## Crystals of space group Cc that contain oxygen: Debye temperature and longitudinal speed of sound

Table lists 18 crystals of space group Cc that contain oxygen with Debye temperature and longitudinal speed of sound, calculated with SevenNet-l3i5 in SevenNet 0.13.0.

| crystal | elastic Debye temperature (K) | longitudinal speed of sound (km/s) |
|---|---|---|
| HfTiN2O | 485.10 | 6.4 |
| SiGeP2O | 320.91 | 4.1 |
| LaYBe2O5 | 527.55 | 6.5 |
| VWO5 | 446.96 | 5.2 |
| NbSbO5 | 492.56 | 6.0 |
| TiSiN2O | 538.61 | 7.9 |
| ZrSiN2O | 479.92 | 7.6 |
| NbAsO5 | 438.32 | 4.8 |
| Mg2SiSnO6 | 484.49 | 5.6 |
| HfSiN2O | 406.56 | 6.3 |
| SiGeAs2O | 209.33 | 2.7 |
| AlGaPbO4 | 318.70 | 4.3 |
| NbBiO5 | 368.09 | 4.7 |
| Ga2CdO4 | 277.72 | 4.2 |
| Si2CSO | 544.91 | 6.9 |
| HfWO5 | 360.67 | 4.5 |
| LaScBe2O5 | 497.46 | 6.0 |
| SiCO4 | 621.51 | 6.4 |

The highest Debye temperature belongs to SiCO4 (621.51 K) and the lowest to SiGeAs2O (209.33 K). Where the longitudinal speed of sound is higher, the Debye temperature is mostly higher too. Exception: ZrSiN2O has the higher longitudinal speed of sound (7.6 km/s vs 6.0 km/s for LaScBe2O5), but its Debye temperature is lower (479.92 K vs 497.46 K). Debye temperature along the group: TiSiN2O 538.61 K, ZrSiN2O 479.92 K, HfSiN2O 406.56 K. Falling at every step.